Results for arsenic-doped crystals: maximum gap near the Fermi level and substitution energy

The table lists the maximum gap near the Fermi level and substitution energy of 9 arsenic-doped crystals. All values were calculated with PBE in VASP.

```
crystal      crystal structure                                                              defect  max. gap near the Fermi level (eV)  substitution energy (eV)
ZnBeS2                    P3m1  As-doped, −3% biaxial strain in the (0001) plane, cell of 36 atoms                                2.67                     2.842
LiGaS2                   I-42d                                          As-doped, cell of 32 atoms                                1.66                     2.385
ZnSe                  wurtzite  As-doped, +2% biaxial strain in the (0001) plane, cell of 36 atoms                                0.96                     2.005
Zn2Cd2Te3Se                R3m                                          As-doped, cell of 32 atoms                                0.54                     1.728
Bi3SbTe6                     –                                   As-doped, sheet, cell of 20 atoms                                0.63                     1.266
Ag4SeS                    Amm2                                          As-doped, cell of 24 atoms                                0.31                     1.056
BiSb3Te6                     –                                   As-doped, sheet, cell of 20 atoms                                0.72                     0.954
SiGe               zinc blende                                          As-doped, cell of 32 atoms                                0.46                     0.659
Si9Ge                      I-4                                          As-doped, cell of 40 atoms                                0.59                     0.436
```

Sorted by substitution energy, the table starts with As-doped Si9Ge at 0.436 eV. It ends with As-doped ZnBeS2 at 2.842 eV. Where the substitution energy is higher, the maximum gap near the Fermi level is mostly larger too. As-doped Zn2Cd2Te3Se and As-doped BiSb3Te6 go against this tendency. As-doped Zn2Cd2Te3Se has the higher substitution energy, 1.728 eV against 0.954 eV. Yet its maximum gap near the Fermi level is smaller, 0.54 eV against 0.72 eV. Taken together, the 3 crystals that contain zinc average 2.192 eV in substitution energy. The remaining crystals average 1.126 eV.

The defect energies assume neutral defects. Atoms added or removed are exchanged with the pure elements.